Mean nearest-neighbour distance and density of states near the Fermi level for films that contain nitrogen

The table below lists the mean nearest-neighbour distance and density of states near the Fermi level of 18 films that contain nitrogen, calculated with PBE in CP2K.

```
crystal            crystal structure                    film  mean nearest-neighbour distance (Å)  DOS within 0.2 eV of the Fermi level (states/eV per atom)
Mo2N(10-11)                     R-3m                   7.3 Å                                 2.10                                                       0.66
ZrTiNb2N4(010)                  C2/m                   4.7 Å                                 2.06                                                       0.65
Ti2N(001)                   I4_1/amd                  11.0 Å                                 2.06                                                       0.64
Ta3Mo3P2N4(10-10)                  –   8 Å, P at the surface                                 2.20                                                       0.60
TiN(001)                   rock salt                   4.2 Å                                 2.06                                                       0.53
HfTiN2(110)                   P4/mmm                   8.8 Å                                 2.12                                                       0.52
NbVN2(11-20)                    P3m1                   4.7 Å                                 1.90                                                       0.51
NbN(10-10)                 NiAs type                  10.3 Å                                 2.17                                                       0.50
ZrTiN2(110)                   P4/mmm                   8.9 Å                                 2.13                                                       0.49
HfTi2N3(001)                    Immm                  18.3 Å                                 2.13                                                       0.43
Ti2NbCN2(001)                   Immm                  13.7 Å                                 2.11                                                       0.43
WN(10-10)                  NiAs type                   4.9 Å                                 2.12                                                       0.42
ScNb2N3(11-20)                     –  9 Å, Sc at the surface                                 2.16                                                       0.41
Sr4Ca6N5(11-20)                    –  9 Å, Sr at the surface                                 2.35                                                       0.37
ZrN(110)                   rock salt                   9.7 Å                                 2.23                                                       0.35
HfN(10-10)                 NiAs type                  13.6 Å                                 2.23                                                       0.34
HfTiCN(110)                   P4/mmm                   4.5 Å                                 2.14                                                       0.33
Ca2N(11-20)                     R-3m                   3.6 Å                                 2.22                                                       0.30
```

There is a tendency for the mean nearest-neighbour distance to be smaller where the density of states near the Fermi level is higher. Compared with Ti2NbCN2(001), Ta3Mo3P2N4(10-10) has the higher density of states near the Fermi level (0.60 states/eV per atom against 0.43 states/eV per atom), but its mean nearest-neighbour distance, 2.20 Å, is larger than the 2.11 Å of Ti2NbCN2(001). Of all entries, Mo2N(10-11) has the highest density of states near the Fermi level (0.66 states/eV per atom) and Ca2N(11-20) the lowest (0.30 states/eV per atom).